### Crystals of three elements and their computed band gaps

For 10 crystals of three elements I ran PBEsol+SOC calculations in GPAW 26.7.0. The table shows the resulting band gaps. The crystal structures come from a prior PBE relaxation. The mean atomic mass column comes straight from the chemical formula, not from the calculations.

| crystal | structure | mean atomic mass (u) | band gap (eV) |
|---|---|---|---|
| AlBN2 | P3m1 | 16.45 | 3.849 |
| GaBP2 | R3m | 35.62 | 0.353 |
| ZrSiC2 | R3m | 35.83 | 0.917 |
| SrTiO3 | cubic perovskite | 36.70 | 1.778 |
| InBN2 | P3m1 | 38.41 | 0.291 |
| HfTiSi4 | Amm2 | 56.45 | 0.000 |
| YGa5Co | P4/mmm | 70.92 | 0.000 |
| TiMoSe2 | P-3m1 | 75.44 | 0.000 |
| Hf4CN3 | Pm-3m | 96.00 | 0.000 |
| TaNbTe8 | P422 | 129.47 | 0.000 |

Taking only the 3 crystals that contain boron, the average band gap is 1.498 eV. The remaining crystals average 0.385 eV. Crystals with a larger band gap mostly have a lower mean atomic mass, though not in every case. One case that doesn't fit is SrTiO3 compared with GaBP2. The band gap of SrTiO3 is 1.778 eV and that of GaBP2 is 0.353 eV, but the mean atomic mass of SrTiO3 (36.70 u) is higher than the 35.62 u of GaBP2.